GPAW calculations with r2SCAN gave the band gap, formation energy, volume per atom and density of the 7 crystals of space group I4/mmm that contain iodine in the table.

| crystal | band gap (eV) | formation energy (eV/atom) | volume per atom (Å³) | density (g/cm³) |
|---|---|---|---|---|
| Cs3I2Br | 4.436 | -1.97 | 56.0 | 3.620 |
| Ca3H2I4 | 2.978 | -1.37 | 39.1 | 2.973 |
| Cs2PdI2Br4 | 0.753 | -1.26 | 36.8 | 4.741 |
| Ca4CI4 | 0.359 | -1.20 | 29.8 | 4.206 |
| Na2PdI2Br4 | 0.316 | -0.94 | 32.6 | 4.107 |
| Na2PdI6 | 0.161 | -0.79 | 37.4 | 4.503 |
| Li2PdI6 | 0.000 | -0.65 | 36.7 | 4.431 |

Ordered by formation energy, the crystals appear in exactly the reverse order of that by band gap. The band gap is largest for Cs3I2Br (4.436 eV) and smallest for Li2PdI6 (0.000 eV). Crystals that contain palladium (4 in the table) average 0.307 eV in band gap, while the others average 2.591 eV.